Entries: 18 crystals that contain hafnium. Columns: density and volume per atom, as calculated with PET-MAD-S 1.6 in UPET. The atomic mass column is taken from the formula and was not calculated.

| crystal | structure | density (g/cm³) | mean atomic mass (u) | volume per atom (Å³) |
|---|---|---|---|---|
| HfW2MoN4 | P-3m1 | 13.89 | 87 | 10.43 |
| HfRhGe | P-62m | 12.05 | 118 | 16.26 |
| Hf4AlGa | P4/nbm | 11.28 | 135 | 19.88 |
| HfSi | Pnma | 10.13 | 103 | 16.94 |
| BaLu2Hf | P-6m2 | 9.12 | 166 | 30.31 |
| Ca3Hf3Pb2C2 | P-4m2 | 8.63 | 109 | 21.06 |
| HfSnO4 | P2_12_12 | 8.29 | 60 | 12.05 |
| HfTaV2Si4 | Pmmm | 8.10 | 72 | 14.70 |
| Zr3HfC4 | I4/mmm | 7.98 | 63 | 13.01 |
| Zr2HfTaSi4 | Pmmm | 7.77 | 82 | 17.47 |
| HfTiSi2 | Pmn2_1 | 7.39 | 71 | 15.88 |
| HfTiSi2 | Pmmm | 7.35 | 71 | 15.97 |
| HfGe3O8 | Immm | 7.14 | 44 | 10.16 |
| Zr2HfTiO8 | Amm2 | 6.78 | 45 | 10.96 |
| Sr2CaHf2O7 | I4mm | 6.59 | 57 | 14.38 |
| Sr2HfTiO6 | Fm-3m | 6.41 | 50 | 12.89 |
| Ba2HfTiSe6 | Pmm2 | 5.93 | 97 | 27.32 |
| HfTiZn2Cu4Se8 | C2 | 5.75 | 78 | 22.42 |

Of all entries, BaLu2Hf has the largest volume per atom at 30.31 Å³, while HfGe3O8 has the smallest at 10.16 Å³. Where the volume per atom is larger, the mean atomic mass is higher in most cases. Not every pair follows this. For Sr2CaHf2O7 the volume per atom is 14.38 Å³, for HfW2MoN4 it is 10.43 Å³, yet the mean atomic mass of Sr2CaHf2O7, at 57 u, is lower than the 87 u of HfW2MoN4. The 5 crystals that contain oxygen have a mean volume per atom of 12.09 Å³. The others average 18.59 Å³.